For this entry we calculated the electron affinity and band gap of 7 films that contain phosphorus, using PBE+D3(BJ) as implemented in SIESTA 5.4.2. Before these calculations, all structures had been relaxed with r2SCAN.

```
crystal,crystal structure,film,electron affinity (eV),band gap (eV)
CsCd4P3(11-20),R-3m,8.7 Å,3.1,0.687
In3AsP2(11-20),P3m1,4.3 Å,3.3,1.841
Al2AsP(11-20),R3m,3.9 Å,3.5,2.197
MgGeP2(010),Pna2_1,8.2 Å,3.9,1.447
InB3Sb2P2(11-20),R3m,7.4 Å,4.3,0.627
In5Sb2AsP2(010),Cm,6.5 Å,4.3,0.491
Ga6Sb2AsP3(100),C2,6.1 Å,4.5,0.507
```

The electron affinity and the band gap mostly move in opposite directions here, with a few crystals out of step. For Al2AsP(11-20) and CsCd4P3(11-20) the rule breaks down. The electron affinity is 3.5 eV for Al2AsP(11-20) and 3.1 eV for CsCd4P3(11-20), while the band gap is 2.197 eV for Al2AsP(11-20) and 0.687 eV for CsCd4P3(11-20), so the band gap of Al2AsP(11-20) is larger.